Data brief: Fermi velocities of crystals of three elements

For 8 crystals of three elements, the Fermi velocities were calculated with r2SCAN+rVV10 using VASP. The results are tabulated below. The crystal structures had been relaxed with rVV10 before these calculations. Unlike the other columns, the mean atomic mass came from the formula rather than from the calculations.

```json
[
  {"crystal": "MnBN2 (P-6m2)", "mean Fermi velocity (×10⁵ m/s)": 0.8, "mean atomic mass (u)": 23},
  {"crystal": "Mn2AsBr (P3m1)", "mean Fermi velocity (×10⁵ m/s)": 1.5, "mean atomic mass (u)": 66},
  {"crystal": "ScBN2 (P-6m2)", "mean Fermi velocity (×10⁵ m/s)": 1.9, "mean atomic mass (u)": 21},
  {"crystal": "FeBN2 (P-6m2)", "mean Fermi velocity (×10⁵ m/s)": 3.5, "mean atomic mass (u)": 24},
  {"crystal": "BSbN2 (P-6m2)", "mean Fermi velocity (×10⁵ m/s)": 3.8, "mean atomic mass (u)": 40},
  {"crystal": "CuSnO2 (P4mm)", "mean Fermi velocity (×10⁵ m/s)": 4.2, "mean atomic mass (u)": 54},
  {"crystal": "CrBN2 (P-6m2)", "mean Fermi velocity (×10⁵ m/s)": 4.2, "mean atomic mass (u)": 23},
  {"crystal": "CoBN2 (P-6m2)", "mean Fermi velocity (×10⁵ m/s)": 5.9, "mean atomic mass (u)": 24}
]
```

The mean atomic mass and the Fermi velocity showed no evident connection across these crystals.